The table that follows gives calculated values of minimum optical phonon frequency and lattice parameter c for 10 crystals of the WC type. All calculations were run in SevenNet with SevenNet-0.

| crystal | min. optical phonon at Γ (cm⁻¹) | c (Å) |
|---|---|---|
| AgPd | 63.6 | 4.6639 |
| FePd | 103.4 | 4.2694 |
| CoW | 106.2 | 4.1599 |
| CoRh | 110.5 | 4.1381 |
| NiMo | 114.8 | 4.3121 |
| HfTe | 136.3 | 3.9899 |
| NbP | 253.4 | 3.3309 |
| WC | 402.2 | 2.8488 |
| TaN | 422.9 | 2.8996 |
| NbN | 475.5 | 2.9055 |

- The table shows a general tendency for the lattice parameter c to decrease with increasing minimum optical phonon frequency, even if individual crystals depart from it.
- The tendency is not without exceptions. Thus NiMo has a higher minimum optical phonon frequency than CoW (114.8 cm⁻¹ against 106.2 cm⁻¹), yet its lattice parameter c is larger: 4.3121 Å compared with 4.1599 Å.
- A further exception is provided by NbN and WC. Although NbN has the higher minimum optical phonon frequency (475.5 cm⁻¹ against 402.2 cm⁻¹), its lattice parameter c is larger than that of WC (2.9055 Å against 2.8488 Å).
- The highest minimum optical phonon frequency in the table, 475.5 cm⁻¹, belongs to NbN, whereas AgPd has the lowest, 63.6 cm⁻¹.